## Maximum gap near the Fermi level, maximum atomic spin moment and distance to the site's neighbours in titanium-doped crystals

The following table contains the maximum gap near the Fermi level, maximum atomic spin moment and distance to the site's neighbours of 10 titanium-doped crystals. None of the values are measured. They were obtained from calculations with HSE06 in the unnamed code.

```
crystal,crystal structure,defect,max. gap near the Fermi level (eV),max. spin moment of an atom (μB),mean distance to neighbours (Å)
Ca2VO3,C2/m,"Ti-doped, cell of 48 atoms",1.869,2.393,2.228
CaVO2,C2/m,"Ti-doped, cell of 32 atoms",1.853,2.374,2.213
CaF2,fluorite,"Ti-doped, cell of 48 atoms",5.857,1.632,2.291
ZnS,wurtzite,"Ti-doped, cell of 36 atoms",1.661,1.557,2.460
CdSiP2,I-42d,"Ti-doped, cell of 40 atoms",1.363,1.446,2.515
In2Si2O7,C2/m,"Ti-doped, cell of 44 atoms",2.784,0.789,2.084
CaAl2O4,P2_1/m,"Ti-doped, cell of 56 atoms",3.308,0.713,1.994
ScVO4,I4_1/amd,"Ti-doped, cell of 48 atoms",3.542,0.225,1.792
LaVO4,I4_1/amd,"Ti-doped, cell of 36 atoms",4.130,0.196,1.803
LaCO,C2/m,"Ti-doped, cell of 24 atoms",3.110,0.052,1.967
```

In general, the distance to the site's neighbours is larger where the maximum atomic spin moment is larger, with some exceptions. Not every pair follows this rule. With 2.393 μB against 1.446 μB, Ti-doped Ca2VO3 has a larger maximum atomic spin moment than Ti-doped CdSiP2, but its distance to the site's neighbours is smaller: 2.228 Å compared with 2.515 Å. In this set, Ti-doped Ca2VO3 stands at the top in maximum atomic spin moment, with 2.393 μB, and Ti-doped LaCO at the bottom, with 0.052 μB. Of the crystals listed, 4 contain calcium. Their mean maximum atomic spin moment is 1.778 μB, while the mean for all others is 0.711 μB.